## Films that contain titanium: density of states near the Fermi level and work function

This table covers 13 films that contain titanium. For each one it gives the density of states near the Fermi level and work function. We calculated these with r2SCAN, using GPAW. The structures used here come from an earlier relaxation with PBE.

```
crystal          crystal structure                     film  DOS within 0.2 eV of the Fermi level (states/eV per atom)  work function (eV)
Ti2Sb(001)                       –  12 Å, Sb at the surface                                                       0.90                 4.3
TiGa2Co3(110)                    –  12 Å, Ti at the surface                                                       0.77                 4.8
ZrTiGe2(010)                  Amm2                    7.7 Å                                                       0.70                 3.7
TiGe2(001)                    Fddd                   11.0 Å                                                       0.69                 4.2
TiVSi4(110)                   F222                    8.1 Å                                                       0.61                 4.1
TiNbAl6(010)                  C2/m                    7.7 Å                                                       0.58                 4.4
ZrTi2TaSi4(010)                  –  14 Å, Ta at the surface                                                       0.52                 3.5
HfTiSi2(010)                P2_1/m                    7.4 Å                                                       0.52                 3.8
TiH2(101)                   I4/mmm                   10.2 Å                                                       0.49                 4.1
TiSi(100)                     Pnma                   16.3 Å                                                       0.46                 2.9
TiSi2(110)                    Cmcm                   10.3 Å                                                       0.40                 3.4
TiN(001)                 rock salt                   12.7 Å                                                       0.36                 2.8
HfTiC2(001)                      –   9 Å, Hf at the surface                                                       0.17                 3.9
```

The density of states near the Fermi level is highest for Ti2Sb(001), at 0.90 states/eV per atom. It is lowest for HfTiC2(001), at 0.17 states/eV per atom. The work function and the density of states near the Fermi level tend to rise together. A crystal with a larger work function usually has a higher density of states near the Fermi level too. The trend does not hold for TiH2(101) and ZrTiGe2(010). TiH2(101) has a work function of 4.1 eV and ZrTiGe2(010) one of 3.7 eV. Still, the density of states near the Fermi level of TiH2(101) is lower: 0.49 states/eV per atom against 0.70 states/eV per atom.